Calculated ionisation energy, electron affinity and band gap of films with (110) faces

I calculated the ionisation energy, electron affinity and band gap of 8 films with (110) faces with LDA in CP2K 2026.2 and list the results in the table below. The geometries come from an earlier relaxation with PBEsol, not from the method used for the properties.

```
crystal         crystal structure                    film  ionisation energy (eV)  electron affinity (eV)  band gap (eV)
BPC2(110)                       –  11 Å, B at the surface                     5.2                     4.8          0.400
MgSiP2(110)                 I-42d                   4.1 Å                     5.9                     4.7          1.168
NaAgCl2(110)               P4/mmm                   8.3 Å                     5.3                     4.2          1.128
ScN(110)                rock salt                   6.3 Å                     3.8                     3.0          0.815
La2YCu3O6(110)               C2/m                   3.6 Å                     4.4                     2.7          1.787
YAl2N3(110)                Cmc2_1                  10.0 Å                     4.0                     1.9          2.091
LaSO(110)                    Cmce                  10.7 Å                     3.6                     1.9          1.647
KF(110)                 rock salt                   9.4 Å                     5.9                     1.1          4.781
```

I find the largest electron affinity for BPC2(110) and the smallest for KF(110), at 4.8 eV and 1.1 eV respectively. Crystals with a larger band gap tend to have a smaller electron affinity. Compare MgSiP2(110) and ScN(110). The band gap of MgSiP2(110) is larger (1.168 eV against 0.815 eV), but its electron affinity is larger (4.7 eV against 3.0 eV), contrary to the tendency.